## Table of transverse speed of sound, mean nearest-neighbour distance, elastic constant C12 and shear modulus for crystals of the NiAs type

This table covers 10 crystals of the NiAs type. Their transverse speed of sound, mean nearest-neighbour distance, elastic constant C12 and shear modulus were obtained from calculations with r2SCAN in VASP 6.6.1.

| crystal | transverse speed of sound (km/s) | mean nearest-neighbour distance (Å) | C12 (GPa) | shear modulus (GPa) |
|---|---|---|---|---|
| AuPb | 1.11 | 2.9120 | 62.3 | 16.28 |
| TiAs | 3.58 | 2.6039 | 68.5 | 74.09 |
| PtPb | 1.51 | 2.8077 | 91.9 | 34.19 |
| ZrSe | 3.21 | 2.7549 | 92.7 | 72.82 |
| HfSe | 2.81 | 2.7215 | 94.1 | 88.09 |
| PdTe | 1.47 | 2.8099 | 104.9 | 19.20 |
| AuSi | 1.38 | 2.6291 | 108.5 | 19.86 |
| PtSb | 1.64 | 2.7724 | 120.8 | 33.86 |
| VN | 5.93 | 2.0487 | 224.8 | 219.66 |
| TaN | 3.71 | 2.2346 | 296.9 | 206.87 |

VN shows the highest transverse speed of sound in the table (5.93 km/s), while AuPb shows the lowest transverse speed of sound (1.11 km/s). The shear modulus and the transverse speed of sound tend to rise together in this table. One departure from the trend concerns PtPb and PtSb. The shear modulus is 34.19 GPa for PtPb and 33.86 GPa for PtSb, while the transverse speed of sound is 1.51 km/s and 1.64 km/s respectively, so the transverse speed of sound of PtPb is lower.